The table below lists the elastic constant C12, c-axis phonon-limited resistivity at 300 K, Debye temperature and mean nearest-neighbour distance of 14 crystals of space group P3m1, all calculated with PBEsol in the unnamed code.

```
crystal     C12 (GPa)  c-axis phonon-limited resistivity at 300 K (μΩ cm)  elastic Debye temperature (K)  mean nearest-neighbour distance (Å)
HfMo2SiC4       195.6                                               358.2                         382.50                                 2.00
Ta2VCN2         202.2                                               150.8                         636.78                                 2.16
ZrNb3Al2C2       91.9                                                68.3                         574.08                                 2.36
TaWMoN3         186.4                                                60.9                         565.24                                 2.17
ZrHfNb2N4       168.5                                                39.3                         622.85                                 2.20
Hf2TaC2N        149.1                                                30.9                         545.22                                 2.23
ZrHfCO          116.7                                                29.5                         513.24                                 2.27
AgRhRu2         189.3                                                27.3                         405.14                                 2.63
NbMoN           117.6                                                23.7                         475.11                                 2.11
TaNbC           158.5                                                18.7                         457.49                                 2.18
NbAlPC          164.6                                                16.6                         448.48                                 2.11
InAuPd2         125.2                                                13.5                         187.23                                 2.74
TaNbMo          173.9                                                 9.6                         301.66                                 2.75
CuAuPd2         158.6                                                 7.0                         275.99                                 2.65
```

There is a tendency for a higher c-axis phonon-limited resistivity at 300 K to go with a higher Debye temperature. It is a tendency, not a strict rule. Compare HfMo2SiC4 with Hf2TaC2N: the c-axis phonon-limited resistivity at 300 K is 358.2 μΩ cm for HfMo2SiC4 and 30.9 μΩ cm for Hf2TaC2N, so HfMo2SiC4 has the higher c-axis phonon-limited resistivity at 300 K. Even so, its Debye temperature of 382.50 K is lower than the 545.22 K of Hf2TaC2N. HfMo2SiC4 has the highest c-axis phonon-limited resistivity at 300 K in the table, at 358.2 μΩ cm. The lowest c-axis phonon-limited resistivity at 300 K belongs to CuAuPd2, at 7.0 μΩ cm.